What follows is a set of 10 point defects in crystals that contain titanium, with the maximum atomic spin moment, distance to the site's neighbours and substitution energy of each worked out by calculation with PBEsol in the unnamed code.

| crystal | crystal structure | defect | max. spin moment of an atom (μB) | mean distance to neighbours (Å) | substitution energy (eV) |
|---|---|---|---|---|---|
| TiAu2 | I4/mmm | Ta-doped, cell of 27 atoms | 0.329 | 2.81 | 1.32 |
| ZrTiO4 | Pmc2_1 | Cl-doped, cell of 24 atoms | 0.206 | 2.71 | 3.25 |
| Ti2PdPt9 | P4/mmm | Co-doped, cell of 24 atoms | 1.318 | 2.70 | 0.61 |
| TiNbRu2 | P4/mmm | Co-doped, cell of 32 atoms | 1.360 | 2.64 | 0.37 |
| Ti3Al5Co4 | Pm | Mn-doped, cell of 24 atoms | 2.724 | 2.61 | 1.12 |
| BaTiS4 | C2/c | Nb-doped, cell of 48 atoms | 0.327 | 2.46 | 1.38 |
| TiV3O8 | C2/m | Bi-doped, cell of 36 atoms | 0.796 | 2.25 | 4.67 |
| Ti4Bi2O11 | C2/m | P-doped, cell of 34 atoms | 0.148 | 2.20 | 6.70 |
| HfTiO4 | P2_1/m | N-doped, cell of 48 atoms | 0.476 | 1.91 | 5.11 |
| PbTiO3 | P4mm | Cr-doped, cell of 40 atoms | 1.560 | 1.89 | 4.20 |

A higher substitution energy tends to go with a smaller distance to the site's neighbours in this table. The comparison of Ta-doped TiAu2 with Co-doped TiNbRu2 goes against the trend. With 1.32 eV to 0.37 eV, Ta-doped TiAu2 has the higher substitution energy, but with 2.81 Å to 2.64 Å, its distance to the site's neighbours is the larger of the two. A mean substitution energy of 4.79 eV for the 5 crystals that contain oxygen compares with 0.96 eV for all the others. P-doped Ti4Bi2O11 has the highest substitution energy in the table, 6.70 eV, and Co-doped TiNbRu2 the lowest substitution energy, 0.37 eV. The defects are taken to be neutral, and the energies count atoms as exchanged with the elements in their pure form.